The minimum direct gaps of crystals of space group Imm2 that contain nitrogen

Listed below are 7 crystals of space group Imm2 that contain nitrogen together with their minimum direct gaps, as calculated with PBE using GPAW 26.7.0. The crystal structures used in these calculations had previously been relaxed with r2SCAN. Unlike the other columns, the mean atomic mass is obtained from the formula rather than from the calculations.

```
crystal,mean atomic mass (u),minimum direct gap (eV)
NaNO2,17,2.569
YScBN3,31,0.894
YScAlN3,34,1.139
AlGa2N3,35,2.580
YSc3InN5,41,0.881
YScGaN3,41,1.629
YScInN3,48,1.571
```

The minimum direct gap and the mean atomic mass show no clear relation in this table. When one element is exchanged for the next member further down its group, as in YScBN3 0.894 eV, YScAlN3 1.139 eV, YScGaN3 1.629 eV, YScInN3 1.571 eV, the minimum direct gap changes direction along the way.

Calculations such as these cannot establish that every crystal here can be made, and some of the crystals exist only on paper.